We use UPET with PET-OMAD-S to calculate the transverse speed of sound and mean nearest-neighbour distance of 13 crystals that contain germanium. The table shows the results.

| crystal | structure | transverse speed of sound (km/s) | mean nearest-neighbour distance (Å) |
|---|---|---|---|
| W2GeSn3 | Cm | 2.85 | 2.766 |
| Si3GeC2 | C222_1 | 5.46 | 1.991 |
| SiGe | Imm2 | 3.11 | 2.377 |
| GePb2C | P-4m2 | 1.52 | 2.444 |
| CsGeI3 | R3m | 1.28 | 3.038 |
| ZrPtGe | half-Heusler | 2.38 | 2.656 |
| Si8Ge2SnC | P1 | 3.69 | 2.200 |
| LaRu3SiGe | P6_3/mmc | 2.89 | 2.585 |
| BaGeF6 | R-3m | 2.26 | 1.937 |
| Lu2Au2GeSn | P3m1 | 1.75 | 2.770 |
| Si4GeSnC6 | Cm | 5.55 | 1.908 |
| SiGe3Sn2N8 | R-3m | 4.59 | 1.967 |
| MgGeSe3 | R-3 | 2.10 | 2.564 |

The largest mean nearest-neighbour distance we find is that of CsGeI3, 3.038 Å, and the smallest mean nearest-neighbour distance is that of Si4GeSnC6, 1.908 Å. The transverse speed of sound and the mean nearest-neighbour distance mostly move in opposite directions: a higher transverse speed of sound usually comes with a smaller mean nearest-neighbour distance. W2GeSn3 does not follow this trend. Its transverse speed of sound is higher than that of GePb2C (2.85 km/s against 1.52 km/s), but its mean nearest-neighbour distance is larger (2.766 Å against 2.444 Å).